Listed below are 18 crystals of space group R3m together with their minimum optical phonon frequency and shear modulus. These values were obtained from PET-OMat-S calculations in UPET. The values of mean atomic mass were taken from the formulas and are not outputs of the calculations.

| crystal | min. optical phonon at Γ (cm⁻¹) | mean atomic mass (u) | shear modulus (GPa) |
|---|---|---|---|
| Mn3Cd2Te5 | 20.17 | 103 | 11.6 |
| Cd5Hg3SeS7 | 16.61 | 92 | 16.9 |
| MgCd3HgS5 | 24.88 | 72 | 17.6 |
| GaIn2As2P5 | 42.64 | 60 | 20.5 |
| Li5AlAgSn | 96.75 | 36 | 21.8 |
| Ga4InSb4As | 28.82 | 96 | 24.9 |
| Al5Sb2As2P | 41.66 | 56 | 34.0 |
| Si4Ge4SnC | 40.41 | 53 | 36.0 |
| Al3In2P5 | 43.04 | 47 | 38.8 |
| CoNiPdIrSi8 | 52.08 | 53 | 38.8 |
| Co2PdRuSi8 | 60.33 | 46 | 42.9 |
| Ga7As3P4 | 37.87 | 60 | 43.6 |
| Ga5As2P3 | 46.53 | 59 | 43.9 |
| TiTaC | 202.17 | 80 | 48.8 |
| AlCu3Pt | 59.81 | 83 | 57.2 |
| TaNbMoC2 | 93.59 | 79 | 123.7 |
| YSc3AlN5 | 107.77 | 32 | 125.2 |
| HfVCN | 136.84 | 64 | 146.5 |

Of the crystals in the table, HfVCN has the highest shear modulus, at 146.5 GPa, and Mn3Cd2Te5 has the lowest, at 11.6 GPa. As a rule, though not without exceptions, the crystals with the higher shear modulus are also those with the higher minimum optical phonon frequency. One exception is Ga7As3P4, compared with Li5AlAgSn. Although the shear modulus of Ga7As3P4 is higher (43.6 GPa against 21.8 GPa), its minimum optical phonon frequency (37.87 cm⁻¹) is lower than that of Li5AlAgSn (96.75 cm⁻¹). The 4 crystals that contain carbon have a mean shear modulus of 88.8 GPa, compared with 38.4 GPa for the remaining crystals.